**Crystals of four elements: Young's modulus and elastic constant C13**

This table lists Young's modulus and elastic constant C13 for 11 crystals of four elements. All values were calculated with MACE-MPA-0 in MACE 0.3.16.

```
crystal               Young's modulus (GPa)  C13 (GPa)
Hg2Sn2Te3Se (P4/mmm)                  40.82      24.11
LaInTeO (R3m)                         51.64      24.83
Cd6TeSe3S2 (P3m1)                     35.76      27.58
Zn3Hg2Se4S (R3m)                      50.90      32.25
CaCoNiAs2 (I-4m2)                     84.84      49.14
BaNiCuP2 (I-4m2)                      92.03      53.03
AlGaIn2P4 (P-42m)                     98.87      63.88
Ca2NbAlO6 (P4/mmm)                   237.28     103.57
YScV2O6 (P-3m1)                      156.09     114.96
NiPd2RuGe2 (P-4m2)                    91.17     122.36
Co2NiRuSi4 (R-3m)                    100.49     207.48
```

A higher elastic constant C13 tends to go with a higher Young's modulus. Compare NiPd2RuGe2 with AlGaIn2P4. The elastic constant C13 of NiPd2RuGe2, 122.36 GPa, is higher than the 63.88 GPa of AlGaIn2P4. The Young's modulus of NiPd2RuGe2, 91.17 GPa, is lower than the 98.87 GPa of AlGaIn2P4. This goes against the tendency.

Co2NiRuSi4 and Ca2NbAlO6 likewise break the pattern. The elastic constant C13 is higher for Co2NiRuSi4 (207.48 GPa) than for Ca2NbAlO6 (103.57 GPa). The Young's modulus of Co2NiRuSi4 (100.49 GPa) is still lower than that of Ca2NbAlO6 (237.28 GPa). The Young's modulus ranges from 35.76 GPa for Cd6TeSe3S2 to 237.28 GPa for Ca2NbAlO6.